# Crystals that contain carbon: calculated formation energy, volume per atom and density

We collect here the formation energy, volume per atom and density of 8 crystals that contain carbon. Each value was computed with PBE using SIESTA.

```
crystal             formation energy (eV/atom)  volume per atom (Å³)  density (g/cm³)
ZrSi5SnC5 (Cm)                           0.147                 13.20             4.30
V4ZnC3 (P6_3/mmc)                       −0.524                 10.53             6.01
TiMo2CN2 (P-6m2)                        −0.922                 10.14             7.64
Nb2Ge3Pb4C3 (P3m1)                       0.673                 22.92             7.66
VWC2 (P3m1)                              0.226                 12.19             8.82
TaNb4C3N2 (Amm2)                        −0.715                 11.35             9.02
Ta3GeSnC3 (R3m)                          0.390                 16.61             9.63
HfC (P6_3mc)                            −0.450                 14.98            10.56
```

The data show a tendency for the formation energy and the volume per atom to move together. A crystal with a higher formation energy mostly has a larger volume per atom. A counterexample is found in VWC2 and HfC. With 0.226 eV/atom against −0.450 eV/atom, VWC2 has the higher formation energy. With 12.19 Å³ against 14.98 Å³, its volume per atom is still smaller than that of HfC. The volume per atom ranges from 10.14 Å³ for TiMo2CN2 to 22.92 Å³ for Nb2Ge3Pb4C3.